# Crystals of the Cu3Au type and their calculated lattice parameter a, density of states near the Fermi level, density and Fermi velocity

For each of 15 crystals of the Cu3Au type, the workflow calculated the lattice parameter a, density of states near the Fermi level, density and Fermi velocity with LDA, using VASP. The results are collected in the following table.

```
crystal  a (Å)  DOS within 0.2 eV of the Fermi level (states/eV per atom)  density (g/cm³)  mean Fermi velocity (×10⁵ m/s)
ZrIr3    3.921                                                       0.66            18.40                             5.3
HfRh3    3.863                                                       0.87            14.03                             4.4
HfRu3    3.874                                                       1.09            13.76                             4.6
TiRh3    3.773                                                       0.84            11.02                             4.3
V3Au     3.793                                                       1.60            10.65                             2.7
Ag3Sb    4.158                                                       0.28            10.29                            10.7
NbZn3    3.843                                                       0.33             8.46                             5.6
Ce3Al    4.514                                                       3.14             8.07                             1.4
YIn3     4.515                                                       0.44             7.82                             7.2
ScGa3    3.999                                                       0.40             6.60                             6.9
La3Al    4.832                                                       1.24             6.53                             3.5
LuMg3    4.514                                                       0.78             4.48                             5.2
Li3Sb    4.094                                                       0.45             3.45                             5.7
ScAl3    4.037                                                       0.30             3.18                             7.4
LiAl3    3.971                                                       0.32             2.33                            11.5
```

The two properties tend to move in opposite directions: where the Fermi velocity is higher, the density of states near the Fermi level is usually lower. Not every pair fits the tendency. The Fermi velocity of HfRu3 (4.6 ×10⁵ m/s) is higher than that of TiRh3 (4.3 ×10⁵ m/s), but the density of states near the Fermi level of HfRu3, 1.09 states/eV per atom, is higher than the 0.84 states/eV per atom found for TiRh3. Of the crystals in the table, Ce3Al has the highest density of states near the Fermi level, at 3.14 states/eV per atom, and Ag3Sb the lowest density of states near the Fermi level, at 0.28 states/eV per atom.